# Calculated formation energy and density of states near the Fermi level of crystals of space group P4mm

Below are 10 crystals of space group P4mm with their formation energy and density of states near the Fermi level. All values were calculated with PBE using VASP.

```
crystal,formation energy (eV/atom),DOS within 0.2 eV of the Fermi level (states/eV per atom)
Al3CoPtRu,-0.77,0.327
TiFeCoNi,-0.18,0.884
AlW2Si3,-0.29,0.347
MnFeCo3Pt3,-0.14,0.993
Al3AgPtRh,-0.68,0.369
NbCrW2P2,-0.27,0.542
Al3NiRhRu,-0.82,0.281
ZnCuSn2O4,-1.09,0.425
FeNi4Cu2Pt,-0.04,0.863
Cd2CuSnO4,-0.81,0.150
```

- Formation energy ranges from -1.09 eV/atom for ZnCuSn2O4 to -0.04 eV/atom for FeNi4Cu2Pt.
- Crystals with a higher density of states near the Fermi level mostly have a higher formation energy as well.
- An exception: ZnCuSn2O4, with density of states near the Fermi level 0.425 states/eV per atom, has a formation energy of -1.09 eV/atom, while Al3CoPtRu, with density of states near the Fermi level 0.327 states/eV per atom, has -0.77 eV/atom. So ZnCuSn2O4 has the higher density of states near the Fermi level, but its formation energy is lower.

Some of these crystals exist only on paper. Calculations of this kind cannot tell which ones can be made.